Calculated with rev-vdW-DF2 in CP2K 2026.2, the density and volume per atom of 11 elemental crystals are set out below.

```
crystal        density (g/cm³)  volume per atom (Å³)
S (Pbam)                   2.6                20.622
Sb (hcp)                   7.1                28.662
Ir (fcc)                  22.3                14.302
Se (Pbam)                  5.5                24.033
Rh (fcc)                  12.2                13.979
Sr (fcc)                   2.7                54.405
Y (fcc)                    4.7                31.645
Ag (R-3m)                 10.2                17.506
S (Pm-3m)                  3.1                17.343
Ge (P6_3/mmc)              5.0                24.213
C (R-3m)                   2.2                 9.021
```

No clear pattern links the volume per atom to the density in these data. Density, in g/cm³, is 1.6605 times the ratio of the mean atomic mass in u to the volume per atom in Å³. The values of volume per atom span the interval between C, with 9.021 Å³, and Sr, with 54.405 Å³.